Crystals that contain antimony: elastic constant C44, bulk modulus and band gap

For 17 crystals that contain antimony, the table gives the elastic constant C44, bulk modulus and band gap as calculated with r2SCAN in the unnamed plane-wave code.

| crystal | structure | C44 (GPa) | bulk modulus (GPa) | band gap (eV) |
|---|---|---|---|---|
| Zn3Sb2P4 | P-43m | 1.88 | 59.37 | 0.0 |
| InSb | rock salt | 10.15 | 55.06 | 0.0 |
| Ba8Sb4H2O | I4/mmm | 17.44 | 34.94 | 1.0 |
| LaSb | rock salt | 22.01 | 55.37 | 0.0 |
| In4SbAs2P | P3m1 | 22.08 | 54.75 | 0.0 |
| In4GeSb2Se | I-42m | 28.39 | 44.96 | 0.0 |
| Ga2InSbAs2 | P3m1 | 30.26 | 59.12 | 0.0 |
| InBSbP | R3m | 39.82 | 76.56 | 0.7 |
| Ba2LaSbO6 | R-3 | 40.27 | 127.95 | 4.9 |
| Al4GeSb2Se | I-42m | 42.37 | 57.91 | 1.1 |
| AlGa3Sb4 | P-4m2 | 42.79 | 54.20 | 0.7 |
| Al4SbAs2P | P-42m | 54.58 | 72.59 | 1.0 |
| Li2PtSb | F-43m | 62.37 | 88.58 | 0.0 |
| ScPtSb | half-Heusler | 68.50 | 123.92 | 0.8 |
| V2MnCoSb2 | R3m | 80.10 | 167.90 | 0.4 |
| NaSbO3 | cubic perovskite | 94.54 | 181.16 | 0.3 |
| Li2NbSbO6 | R-3 | 126.64 | 156.52 | 3.4 |

The highest elastic constant C44 belongs to Li2NbSbO6 (126.64 GPa), the lowest elastic constant C44 to Zn3Sb2P4 (1.88 GPa). The elastic constant C44 and the bulk modulus tend to rise together. Compare AlGa3Sb4 with Zn3Sb2P4: the elastic constant C44 is 42.79 GPa and 1.88 GPa, so AlGa3Sb4 has the higher elastic constant C44. The bulk modulus of AlGa3Sb4 (54.20 GPa) is nevertheless lower than that of Zn3Sb2P4 (59.37 GPa). Of the crystals in the table, 4 contain oxygen. Their mean elastic constant C44 is 69.72 GPa, against 38.87 GPa for the remaining ones.